Here are 11 films with (11-20) faces. The columns show ionisation energy and minimum direct gap. These are calculated values. The method is r2SCAN, and the program is the unnamed code.

```
crystal             crystal structure    film  ionisation energy (eV)  minimum direct gap (eV)
CdS(11-20)                   wurtzite   8.4 Å                   6.385                     2.29
Mg2Zn3TeSe4(11-20)                R3m   6.2 Å                   5.988                     2.67
Zn5Te3S2(11-20)                   R3m   4.1 Å                   5.902                     3.09
Cd4TeS3(11-20)                   R-3m   3.9 Å                   5.455                     1.43
GaInSbAs(11-20)                   R3m   8.6 Å                   4.955                     1.06
GaInSbN(11-20)                    R3m   7.7 Å                   4.660                     0.37
Si2GeC(11-20)                    P3m1   6.8 Å                   4.624                     0.65
PbTe(11-20)                 NiAs type  11.2 Å                   4.455                     0.18
ScInN2(11-20)                    R-3m  11.5 Å                   4.206                     0.64
YAlInN3(11-20)                   P3m1   6.5 Å                   3.903                     0.25
Sc3AlN4(11-20)                   R-3m   7.7 Å                   3.441                     0.57
```

Among these crystals, CdS(11-20) has the highest ionisation energy. Sc3AlN4(11-20) has the lowest one. The ionisation energy and the minimum direct gap tend to rise together. A higher ionisation energy usually comes with a larger minimum direct gap. Some crystals may not follow. An exception is PbTe(11-20) compared with Sc3AlN4(11-20). Its ionisation energy is higher: 4.455 eV versus 3.441 eV. Its minimum direct gap is smaller: 0.18 eV versus 0.57 eV.